For 9 crystals that contain chromium I calculated the net spin moment per atom and density of states near the Fermi level with optB86b-vdW, using VASP, and collected the results below. These runs start from structures that PBEsol had already relaxed. Mean atomic mass is listed for reference. It follows from the formula.

\begin{tabular}{lrrrr}
\hline
crystal & structure & net moment per atom (μB) & DOS within 0.2 eV of the Fermi level (states/eV per atom) & mean atomic mass (u) \\
\hline
CrAlCo2 & Heusler & 0.750 & 1.0 & 49.2 \\
Nb3CrN4 & C2/m & 0.296 & 0.5 & 48.3 \\
ZrCr2N3 & P-3m1 & 0.820 & 0.4 & 39.5 \\
Nb4CrN5 & I4/mmm & 0.265 & 0.5 & 49.4 \\
Ti2CrN3 & Immm & 0.308 & 0.4 & 31.6 \\
Cr2Se3 & R-3 & 1.200 & 0.2 & 68.2 \\
Ti3CrN4 & C2/m & 0.129 & 0.4 & 31.5 \\
Hf3CrN4 & C2/m & 0.097 & 0.2 & 80.4 \\
TiCrN2 & P4/mmm & 0.599 & 0.4 & 32.0 \\
\hline
\end{tabular}

Cr2Se3 has the largest net spin moment per atom in the table at 1.200 μB, and Hf3CrN4 the smallest at 0.097 μB. Sorting by mean atomic mass tells little about net spin moment per atom. The two look unrelated in this set. A similar mean atomic mass doesn't mean a similar net spin moment per atom. CrAlCo2 has 49.2 u and Nb4CrN5 has 49.4 u, but their net spin moment per atom comes out at 0.750 μB and 0.265 μB.